Surface energy and mean nearest-neighbour distance of films with (110) faces that contain ruthenium

This page collects the calculated surface energy and mean nearest-neighbour distance of 10 films with (110) faces that contain ruthenium, obtained with PET-OMat-S in UPET.

| crystal | crystal structure | film | surface energy (J/m²) | mean nearest-neighbour distance (Å) |
|---|---|---|---|---|
| PtRu(110) | P4/mmm | 11.4 Å | 2.420 | 2.6778 |
| NbAlRu2(110) | Heusler | 6.6 Å | 2.534 | 2.6340 |
| AlRu(110) | CsCl type | 8.5 Å | 2.105 | 2.5822 |
| Ru2Mo(110) | C2/m | 10.5 Å | 2.842 | 2.5797 |
| ZrCrRu2(110) | P4/mmm | 6.7 Å | 1.828 | 2.5681 |
| TiRuTe(110) | half-Heusler | 6.4 Å | 1.233 | 2.5654 |
| Al5Ni2IrRu2(110) | P4mm | 8.4 Å | 1.877 | 2.5116 |
| Al3NiRu(110) | I4mm | 6.5 Å | 1.609 | 2.4997 |
| Fe2NiRu(110) | P4/mmm | 6.3 Å | 2.138 | 2.4605 |
| Ni2RuSi6(110) | Immm | 9.5 Å | 1.191 | 2.3459 |

At 2.6778 Å, the mean nearest-neighbour distance of PtRu(110) is the largest in the table. At 2.3459 Å, that of Ni2RuSi6(110) is the smallest. Crystals with a larger mean nearest-neighbour distance mostly have a higher surface energy as well. ZrCrRu2(110) goes against this: its mean nearest-neighbour distance is larger than that of Fe2NiRu(110) (2.5681 Å against 2.4605 Å), yet its surface energy is lower (1.828 J/m² against 2.138 J/m²). PtRu(110) also deviates. Its mean nearest-neighbour distance of 2.6778 Å is larger than the 2.5797 Å of Ru2Mo(110), but its surface energy of 2.420 J/m² is lower than the 2.842 J/m² of Ru2Mo(110).